Below are the ionisation energy, electron affinity and band gap of 18 films that contain arsenic. All values come from PBEsol calculations run in SIESTA. Relaxation of the structures had been done with PBE before this step.

| crystal | crystal structure | film | ionisation energy (eV) | electron affinity (eV) | band gap (eV) |
|---|---|---|---|---|---|
| Ga3InAs4(010) | Cm | 4.1 Å | 5.42 | 3.6 | 1.86 |
| Al2Ga3SbAs4(010) | Imm2 | 4.1 Å | 4.92 | 3.7 | 1.22 |
| Ga5Sb3As2(11-20) | R3m | 4.3 Å | 4.95 | 3.7 | 1.21 |
| AlIn2Sb2As(11-20) | P3m1 | 9.0 Å | 4.71 | 3.7 | 0.96 |
| CdPb2As2(100) | Cmc2_1 | 6.7 Å | 3.98 | 3.8 | 0.19 |
| In5SbAsP3(11-20) | R3m | 8.7 Å | 4.95 | 3.9 | 1.02 |
| GaInAs2(100) | C2 | 8.4 Å | 4.96 | 3.9 | 1.03 |
| In3SbAs2(100) | Imm2 | 8.9 Å | 4.78 | 4.0 | 0.83 |
| CdHgAsI(11-20) | R3m | 9.2 Å | 5.29 | 4.0 | 1.29 |
| GaAs(110) | zinc blende | 10.2 Å | 4.92 | 4.0 | 0.88 |
| AlGaAsN(11-20) | R3m | 7.1 Å | 4.84 | 4.1 | 0.79 |
| Al2GaAs3(100) | – | 8 Å, As at the surface | 5.18 | 4.1 | 1.13 |
| GaInSbAs(11-20) | R3m | 6.6 Å | 4.75 | 4.4 | 0.35 |
| RuOsAs4(110) | P2/m | 5.3 Å | 4.56 | 4.4 | 0.15 |
| AlIn2As2N(100) | Imm2 | 5.8 Å | 4.71 | 4.5 | 0.17 |
| Ga3SbAsP(11-20) | P3m1 | 6.2 Å | 4.95 | 4.6 | 0.33 |
| BeGeAs2(11-20) | R3m | 7.7 Å | 5.03 | 4.7 | 0.34 |
| Al6Sb2AsP3(100) | C2 | 6.1 Å | 5.22 | 4.9 | 0.35 |

Crystals with a larger band gap mostly have a smaller electron affinity, though not in every case. For Al2GaAs3(100) and CdPb2As2(100), things go the other way: Al2GaAs3(100) leads in band gap with 1.13 eV against 0.19 eV, but its electron affinity is larger, at 4.1 eV compared with 3.8 eV.